# Computed band gap on the k-point mesh and maximum atomic spin moment of crystals of space group Im-3 that contain oxygen

For 7 crystals of space group Im-3 that contain oxygen, band gap on the k-point mesh and maximum atomic spin moment were calculated with r2SCAN in VASP 6.6.1. The table sums up what came out. Structural relaxation was done separately and earlier, with PBE+U. Gaps under 0.1 eV are given as zero.

| crystal | gap on the k-point mesh (eV) | max. spin moment of an atom (μB) |
|---|---|---|
| CaCo3Sn4O12 | 0.77 | 2.65 |
| MgCo3Sn4O12 | 0.71 | 2.65 |
| CdNi3Sn4O12 | 0.68 | 1.68 |
| SrCo3Sn4O12 | 0.66 | 2.65 |
| CaTi4Cr3O12 | 0.37 | 3.68 |
| NaMn3Co4O12 | 0.00 | 3.77 |
| Mn4Co3HgO12 | 0.00 | 3.52 |

Moving down the group along MgCo3Sn4O12 0.71 eV, CaCo3Sn4O12 0.77 eV, SrCo3Sn4O12 0.66 eV gives no steady trend in the band gap on the k-point mesh. In most cases a larger band gap on the k-point mesh goes along with a smaller maximum atomic spin moment. The trend breaks for CaCo3Sn4O12 and CdNi3Sn4O12. With 0.77 eV against 0.68 eV, the band gap on the k-point mesh of CaCo3Sn4O12 is larger, while its maximum atomic spin moment of 2.65 μB is larger than the 1.68 μB of CdNi3Sn4O12.